Crystals of space group P3m1 and their calculated density and mean nearest-neighbour distance

The following table gives density and mean nearest-neighbour distance for 10 crystals of space group P3m1. The values were obtained from MACE-MPA-0 calculations performed with MACE. The mean atomic mass requires no calculation beyond the formula and is given for reference.

| crystal | mean atomic mass (u) | density (g/cm³) | mean nearest-neighbour distance (Å) |
|---|---|---|---|
| TiTaWC3 | 74.78 | 11.77 | 2.183 |
| Tl9SbAs2S9 | 114.26 | 6.49 | 2.648 |
| NiPtAsI | 113.90 | 9.51 | 2.596 |
| TaGeC2 | 69.40 | 8.77 | 2.021 |
| Ga3PN2 | 44.69 | 5.18 | 2.033 |
| MgCo2O3 | 31.69 | 4.27 | 1.996 |
| Si5Ge3 | 44.79 | 3.45 | 2.402 |
| Sn5C | 100.93 | 5.81 | 2.536 |
| Zn6SeS5 | 52.63 | 4.21 | 2.365 |
| HfSi2SnC2 | 62.90 | 6.43 | 2.146 |

The table shows a tendency for mean atomic mass and mean nearest-neighbour distance to increase together: where the mean atomic mass is higher, the mean nearest-neighbour distance is mostly larger. TaGeC2 and Si5Ge3 run against this tendency. The mean atomic mass of TaGeC2 is higher (69.40 u against 44.79 u), yet its mean nearest-neighbour distance is smaller (2.021 Å against 2.402 Å). The mean nearest-neighbour distance ranges from 1.996 Å for MgCo2O3 to 2.648 Å for Tl9SbAs2S9.